## Electron affinity, ionisation energy and minimum direct gap of films that contain aluminium

Quantum ESPRESSO calculations at the PBE+D3(BJ) level were carried out for 10 films that contain aluminium, and the resulting electron affinity, ionisation energy and minimum direct gap are tabulated below. The geometries used here had been relaxed with PBEsol.

```
crystal           crystal structure    film  electron affinity (eV)  ionisation energy (eV)  minimum direct gap (eV)
Al2O3(010)                     Pbcn   9.6 Å                     3.8                    6.36                    2.588
LaAlO3(11-20)                  R-3c  10.7 Å                     2.4                    6.23                    3.827
Al2AsP(11-20)                   R3m   9.9 Å                     4.7                    5.49                    1.252
AlInP2(11-20)                   R3m   6.0 Å                     4.9                    5.46                    0.621
InAlN2(11-20)                  P3m1   6.6 Å                     4.2                    5.42                    1.174
Al2GaAs2P(11-20)               P3m1   7.9 Å                     4.2                    5.32                    1.415
AlCuSe2(110)                  I-42d   7.9 Å                     4.0                    5.31                    1.606
AlCuTe2(110)                  I-42d   8.5 Å                     4.1                    4.97                    1.181
GaAlSb2(11-20)                 P3m1   8.7 Å                     3.9                    4.89                    1.269
Al4C3(11-20)                   R-3m   8.3 Å                     3.8                    4.77                    1.198
```

- Of all entries, the minimum direct gap is largest for LaAlO3(11-20) (3.827 eV) and smallest for AlInP2(11-20) (0.621 eV).
- Crystals with a larger minimum direct gap tend to have a smaller electron affinity.
- Against this trend, the electron affinity of Al2GaAs2P(11-20) (4.2 eV) is larger than that of Al4C3(11-20) (3.8 eV), even though the minimum direct gap of Al2GaAs2P(11-20) (1.415 eV) is larger than that of Al4C3(11-20) (1.198 eV).
- Also inconsistent with the tendency are the values for Al2AsP(11-20) and AlCuTe2(110). The electron affinity of Al2AsP(11-20) is larger (4.7 eV against 4.1 eV), even though Al2AsP(11-20) has the larger minimum direct gap (1.252 eV against 1.181 eV).